Table of surface energy and mean nearest-neighbour distance for films that contain arsenic

The table below lists the surface energy and mean nearest-neighbour distance of 9 films that contain arsenic, calculated with MACE-MPA-0+D3(BJ) in MACE 0.3.16.

| crystal | crystal structure | film | surface energy (J/m²) | mean nearest-neighbour distance (Å) |
|---|---|---|---|---|
| In3AsPN(010) | Cm | 6.1 Å | 0.80 | 2.28 |
| In3AsP2(11-20) | P3m1 | 8.3 Å | 0.71 | 2.54 |
| In5SbAs2P2(100) | I-4m2 | 6.5 Å | 0.67 | 2.59 |
| AlInAs2(11-20) | R3m | 8.4 Å | 0.71 | 2.49 |
| In3SbAsP(100) | Imm2 | 6.5 Å | 0.65 | 2.62 |
| In5AsP4(100) | I-4m2 | 8.5 Å | 0.74 | 2.54 |
| AlGaInAs3(11-20) | P3m1 | 8.1 Å | 0.73 | 2.48 |
| In2SbAs(11-20) | R3m | 4.5 Å | 0.52 | 2.67 |
| Ga5As2P3(100) | I-4m2 | 7.9 Å | 0.91 | 2.36 |

At the top of the range in mean nearest-neighbour distance sits In2SbAs(11-20) with 2.67 Å, and at the bottom In3AsPN(010) with 2.28 Å. In most cases, the crystal with the larger mean nearest-neighbour distance has the lower surface energy. An example that does not fit is In5AsP4(100), whose mean nearest-neighbour distance (2.54 Å) is larger than that of AlInAs2(11-20) (2.49 Å), although its surface energy (0.74 J/m²) is higher than that of AlInAs2(11-20) (0.71 J/m²).